# Table of Fermi velocity and density of states near the Fermi level for crystals of three elements

Below are the Fermi velocity and density of states near the Fermi level of 10 crystals of three elements. They were calculated, not measured. The method was AM05, and the program was VASP 6.6.1. Structures were not relaxed in this step. They had been relaxed beforehand with PBE. Unlike the other columns, the mean atomic mass is fixed by the formula.

```
crystal,mean Fermi velocity (×10⁵ m/s),mean atomic mass (u),DOS within 0.2 eV of the Fermi level (states/eV per atom)
NiCuRu (Fmm2),2.5,74,1.465
FeNi2Pt (P-6m2),2.9,92,1.078
NbVC2 (P-6m2),2.7,42,0.888
TiFeS2 (P-3m1),2.3,42,0.800
MnCrSb2 (P-3m1),4.2,88,0.618
NbRuN2 (P4/mmm),3.9,55,0.562
CuSbSe2 (R3m),3.7,86,0.452
CuSbTe2 (R3m),3.6,110,0.350
Li2PtSb (F-43m),8.1,83,0.314
MgSnBi2 (R3m),4.0,140,0.208
```

The table shows a tendency. A higher Fermi velocity usually comes with a lower density of states near the Fermi level. Compare MnCrSb2 with CuSbTe2. MnCrSb2 has the higher Fermi velocity of the two, 4.2 ×10⁵ m/s against 3.6 ×10⁵ m/s. Its density of states near the Fermi level is still higher, 0.618 states/eV per atom against 0.350 states/eV per atom. This pair is an exception. FeNi2Pt and TiFeS2 likewise contradict the tendency. Of the two, FeNi2Pt has the higher Fermi velocity (2.9 ×10⁵ m/s versus 2.3 ×10⁵ m/s). The density of states near the Fermi level of FeNi2Pt (1.078 states/eV per atom) is still higher than that of TiFeS2 (0.800 states/eV per atom). Taken together, the 4 crystals that contain antimony average 4.9 ×10⁵ m/s in Fermi velocity. The remaining crystals average 3.0 ×10⁵ m/s.